This table holds band gap and effective electron mass of 7 crystals that contain mercury. None of it is measured. I calculated everything with PBE+D3(BJ) in Quantum ESPRESSO. Structural relaxation was done separately, with PBEsol. The mean atomic mass is not computed. I derived it from the formula.

| crystal | structure | band gap (eV) | mean atomic mass (u) | electron mass (mₑ) |
|---|---|---|---|---|
| Cs2HgS2 | Pbam | 2.328 | 106 | 0.583 |
| Cs2HgSe2 | Pbam | 1.960 | 125 | 0.437 |
| Cs2HgTe2 | Pbam | 1.825 | 144 | 0.380 |
| MgHgS2 | P3m1 | 0.794 | 72 | 0.118 |
| Mg3Hg3Se4S2 | Cm | 0.456 | 88 | 0.068 |
| Mg5Cd2Hg3TeSeS8 | Pm | 0.373 | 71 | 0.145 |
| MgHgSe2 | P3m1 | 0.298 | 96 | 0.047 |

Crystals with a larger effective electron mass mostly have a larger band gap too. One exception: Mg5Cd2Hg3TeSeS8 has a larger effective electron mass than MgHgS2, 0.145 mₑ against 0.118 mₑ, but its band gap is smaller, 0.373 eV against 0.794 eV. The effective electron mass is largest for Cs2HgS2, with 0.583 mₑ, and smallest for MgHgSe2, with 0.047 mₑ. The band gaps here are from PBE+D3(BJ), which usually underestimates them relative to measurement.